# Calculated distance to the site's neighbours, maximum gap near the Fermi level and change in volume per atom of point defects in crystals that contain aluminium

The following table gives the distance to the site's neighbours, maximum gap near the Fermi level and change in volume per atom of 10 point defects in crystals that contain aluminium. Every value in it was calculated with PBEsol in the unnamed code.

| crystal | crystal structure | defect | mean distance to neighbours (Å) | max. gap near the Fermi level (eV) | change in volume (%) |
|---|---|---|---|---|---|
| GaAlP2 | I-42d | Zn-doped, cell of 32 atoms | 2.35 | 1.395 | -0.4 |
| AlGaIn4P6 | Cm | Mg-doped, cell of 48 atoms | 2.50 | 1.048 | -0.3 |
| BaAl2Se2S2 | Cccm | 6.25% As | 2.46 | 2.567 | 0.0 |
| AlAgS2 | P3m1 | 11.1% Ge | 2.51 | 0.760 | 0.8 |
| Al3Ga2Sb5 | C2 | Cd-doped, cell of 30 atoms | 2.75 | 0.805 | 0.9 |
| AlAs | zinc blende | 3.7% Bi | 2.64 | 1.190 | 1.3 |
| NaAlO2 | R-3m | Ge-doped, cell of 64 atoms | 2.06 | 3.784 | 1.5 |
| SrAl4O7 | C2/c | Se-doped, cell of 24 atoms | 2.38 | 3.156 | 4.6 |
| AlHO2 | Pa-3 | F-doped, cell of 32 atoms | 1.50 | 3.964 | 5.7 |
| Sr2TaAlO6 | Fm-3m | Se-doped, cell of 40 atoms | 2.34 | 2.993 | 5.7 |

Of the crystals in the table, F-doped AlHO2 has the largest maximum gap near the Fermi level (3.964 eV) and AlAgS2 with 11.1% Ge the smallest (0.760 eV). If I compare two crystals from the table, the one with the larger distance to the site's neighbours more often than not has the smaller maximum gap near the Fermi level. Compare BaAl2Se2S2 with 6.25% As and Zn-doped GaAlP2. The distance to the site's neighbours is 2.46 Å for BaAl2Se2S2 with 6.25% As and 2.35 Å for Zn-doped GaAlP2, the maximum gap near the Fermi level 2.567 eV and 1.395 eV. Here the crystal with the larger distance to the site's neighbours has the larger maximum gap near the Fermi level, contrary to the trend.